# Minimum direct gaps across crystals of space group I4/mmm

For 7 crystals of space group I4/mmm, I ran PBEsol calculations in VASP 6.6.1 and collected the minimum direct gaps in the table below. The crystal structures were relaxed with PBE beforehand, and these calculations use those geometries. The mean atomic mass is given by the composition, so it does not come out of the calculations.

| crystal | minimum direct gap (eV) | mean atomic mass (u) |
|---|---|---|
| Ca3Zr2O7 | 3.36 | 35 |
| Sr3Zr2O7 | 3.33 | 46 |
| SrLi2Ta2O7 | 2.54 | 48 |
| Ba3Zr2O7 | 3.21 | 59 |
| Ta2O5 | 1.57 | 63 |
| Ba2SnO4 | 2.75 | 65 |
| Ba2PbO4 | 1.56 | 78 |

Ca3Zr2O7 has the largest minimum direct gap in the table at 3.36 eV, and Ba2PbO4 the smallest minimum direct gap at 1.56 eV. There is a tendency for the mean atomic mass to be lower where the minimum direct gap is larger. Compare Ba3Zr2O7 with SrLi2Ta2O7: at 3.21 eV against 2.54 eV, the minimum direct gap of Ba3Zr2O7 is larger, while its mean atomic mass of 59 u is higher than the 48 u of SrLi2Ta2O7. Replacing one element by the next one down its group decreases the minimum direct gap at each step: Ca3Zr2O7 3.36 eV, Sr3Zr2O7 3.33 eV, Ba3Zr2O7 3.21 eV.